Table of band gap and electronic permittivity for crystals that contain chlorine

The following values of band gap and electronic permittivity for 6 crystals that contain chlorine are calculated, not measured. The calculations used PBE+D3(BJ) as implemented in VASP.

| crystal | structure | band gap (eV) | electronic relative permittivity |
|---|---|---|---|
| Au2BrCl | I-4m2 | 1.60 | 5.63 |
| Al2Se2BrCl | Pmm2 | 1.22 | 5.62 |
| AlCl3 | C2/m | 5.14 | 3.11 |
| KNbCl6 | I-4m2 | 2.06 | 3.37 |
| MgCl2 | R-3m | 5.59 | 2.88 |
| ScAgCl4 | P2/m | 1.75 | 3.76 |

- In terms of band gap, MgCl2 comes top with 5.59 eV and Al2Se2BrCl bottom with 1.22 eV.
- The electronic permittivity and the band gap tend to move in opposite directions across the table.
- The tendency does not hold for Au2BrCl and Al2Se2BrCl. Although Au2BrCl has a larger band gap (1.60 eV, against 1.22 eV for Al2Se2BrCl), its electronic permittivity of 5.63 is higher than the 5.62 of Al2Se2BrCl.